**Films that contain chlorine: mean nearest-neighbour distance and band gap**

Listed below are 11 films that contain chlorine together with their mean nearest-neighbour distance and band gap. These values were obtained from calculations with PBE performed in GPAW.

| crystal | crystal structure | film | mean nearest-neighbour distance (Å) | band gap (eV) |
|---|---|---|---|---|
| BaHfCCl(11-20) | R3m | 3.6 Å | 2.376 | 0.000 |
| NaCl(110) | – | 8 Å, Na at the surface | 2.727 | 4.319 |
| CsGeBr2Cl(010) | Cm | 12.0 Å | 2.722 | 2.612 |
| Rb2TiCl6(111) | Fm-3m | 5.9 Å | 2.603 | 2.301 |
| CuAgCl2(11-20) | P3m1 | 3.9 Å | 2.286 | 1.416 |
| Pb2ClOF(110) | Cmme | 10.6 Å | 2.406 | 2.717 |
| CuCl(11-20) | wurtzite | 3.8 Å | 2.239 | 1.573 |
| K4NaCl5(100) | C2/m | 19.1 Å | 2.994 | 3.704 |
| CsRbClF(110) | P4mm | 9.5 Å | 2.867 | 4.475 |
| Na2ClF(110) | P4/mmm | 10.6 Å | 2.478 | 5.021 |
| BaBrCl(100) | P4/nmm | 9.9 Å | 3.150 | 4.696 |

The mean nearest-neighbour distance ranged from 2.239 Å for CuCl(11-20) to 3.150 Å for BaBrCl(100). A tendency was apparent for the mean nearest-neighbour distance to be larger in crystals whose band gap was larger. An exception to this tendency was Na2ClF(110): its band gap was larger than that of K4NaCl5(100) (5.021 eV against 3.704 eV), yet its mean nearest-neighbour distance was smaller (2.478 Å against 2.994 Å).